Formation energy, density and mean nearest-neighbour distance for crystals of space group P-6m2: calculated values

We computed formation energy, density and mean nearest-neighbour distance with PBE in VASP 6.6.1 for 7 crystals of space group P-6m2, and the table gives the results. Unlike the other columns, the mean atomic mass needs no calculation, since the formula fixes it.

```json
[
  {"crystal": "LiNbO2", "mean atomic mass (u)": 33.0, "formation energy (eV/atom)": -1.869, "density (g/cm³)": 5.3, "mean nearest-neighbour distance (Å)": 2.07},
  {"crystal": "BaSrTi2S6", "mean atomic mass (u)": 51.3, "formation energy (eV/atom)": -1.599, "density (g/cm³)": 3.7, "mean nearest-neighbour distance (Å)": 2.62},
  {"crystal": "ZnIn2SnO6", "mean atomic mass (u)": 51.0, "formation energy (eV/atom)": -1.396, "density (g/cm³)": 6.4, "mean nearest-neighbour distance (Å)": 2.07},
  {"crystal": "FeNi2", "mean atomic mass (u)": 57.7, "formation energy (eV/atom)": 0.000, "density (g/cm³)": 8.6, "mean nearest-neighbour distance (Å)": 2.50},
  {"crystal": "FeCo2", "mean atomic mass (u)": 57.9, "formation energy (eV/atom)": 0.071, "density (g/cm³)": 8.6, "mean nearest-neighbour distance (Å)": 2.48},
  {"crystal": "Ge2Pb", "mean atomic mass (u)": 117.5, "formation energy (eV/atom)": 0.237, "density (g/cm³)": 6.5, "mean nearest-neighbour distance (Å)": 2.60},
  {"crystal": "InBN2", "mean atomic mass (u)": 38.4, "formation energy (eV/atom)": 1.090, "density (g/cm³)": 5.3, "mean nearest-neighbour distance (Å)": 1.96}
]
```

For ZnIn2SnO6 the density is 6.4 g/cm³, for Ge2Pb it is 6.5 g/cm³, which is nearly the same. The mean atomic mass, however, is 51.0 u for ZnIn2SnO6 and 117.5 u for Ge2Pb. If you compare crystals two at a time, the one with the higher density mostly also has the higher mean atomic mass.

The tendency does not hold for LiNbO2 and BaSrTi2S6. The density is 5.3 g/cm³ for LiNbO2 and 3.7 g/cm³ for BaSrTi2S6, while the mean atomic mass is 33.0 u and 51.3 u respectively, so the mean atomic mass of LiNbO2 is lower. The volume per atom is 22.739 Å³ for BaSrTi2S6 and 10.321 Å³ for LiNbO2. This extra room is what makes BaSrTi2S6 the less dense crystal, despite its heavier atoms.